## Single layers and their calculated mean nearest-neighbour distance, ionisation energy and electron affinity

The table below lists the mean nearest-neighbour distance, ionisation energy and electron affinity of 9 single layers. All values were calculated with optB86b-vdW in VASP.

```
crystal    mean nearest-neighbour distance (Å)  ionisation energy (eV)  electron affinity (eV)
BN                                        1.45                    5.94                     1.7
SnS                                       2.58                    4.67                     3.3
SnTe                                      2.92                    4.19                     3.5
WS2                                       2.41                    5.86                     4.0
CrBr3                                     2.50                    6.36                     4.8
BiSbTeSe2                                 2.91                    5.76                     4.9
InBiTeSe2                                 2.89                    5.43                     5.0
Sc2Te2Se                                  2.83                    5.34                     5.1
HfS2                                      2.54                    6.47                     5.3
```

In the ionisation energy column, the top value is found for HfS2 and the bottom value for SnTe, 6.47 eV and 4.19 eV respectively. As a rule, where the ionisation energy is higher, the mean nearest-neighbour distance is smaller. The tendency does not hold for BiSbTeSe2 compared with SnS. With 5.76 eV its ionisation energy is higher than the 4.67 eV of SnS, while its mean nearest-neighbour distance of 2.91 Å is larger than 2.58 Å. With an ionisation energy of 5.94 eV for BN and 5.86 eV for WS2, the two crystals are almost alike in this respect, yet their mean nearest-neighbour distance differs markedly, 1.45 Å compared with 2.41 Å. A mean ionisation energy of 5.18 eV is found for the 4 crystals that contain tellurium, compared with 5.86 eV for all others.